### Table of Young's modulus, transverse speed of sound, mean nearest-neighbour distance and longitudinal speed of sound for crystals of space group P2/m

The table contains 9 crystals of space group P2/m. For each crystal it shows the Young's modulus, transverse speed of sound, mean nearest-neighbour distance and longitudinal speed of sound, calculated with PET-MAD-S 1.6+D3(BJ) in UPET 0.3.1.

| crystal | Young's modulus (GPa) | transverse speed of sound (km/s) | mean nearest-neighbour distance (Å) | longitudinal speed of sound (km/s) |
|---|---|---|---|---|
| ZrHf3Sn4S16 | 70.5 | 2.42 | 2.55 | 4.14 |
| Zr3HfSn4S16 | 68.1 | 2.52 | 2.56 | 4.35 |
| YSc2GaN4 | 302.1 | 4.76 | 2.21 | 8.07 |
| YSc2AlN4 | 332.6 | 5.38 | 2.20 | 8.86 |
| HfSi3O8 | 445.5 | 5.43 | 1.80 | 9.21 |
| YSc2Al3N6 | 343.2 | 5.73 | 2.05 | 9.21 |
| YSc5N6 | 376.4 | 5.85 | 2.24 | 9.26 |
| ZrSi3O8 | 434.1 | 6.11 | 1.80 | 10.36 |
| Si3GeO8 | 486.5 | 6.42 | 1.78 | 10.64 |

Of all crystals in the table, Si3GeO8 has the highest Young's modulus and Zr3HfSn4S16 the lowest. The longitudinal speed of sound and the Young's modulus tend to rise together: a higher longitudinal speed of sound usually goes with a higher Young's modulus. Compare YSc5N6 and HfSi3O8. YSc5N6 has the higher longitudinal speed of sound, 9.26 km/s against 9.21 km/s. Its Young's modulus, however, is lower: 376.4 GPa against 445.5 GPa.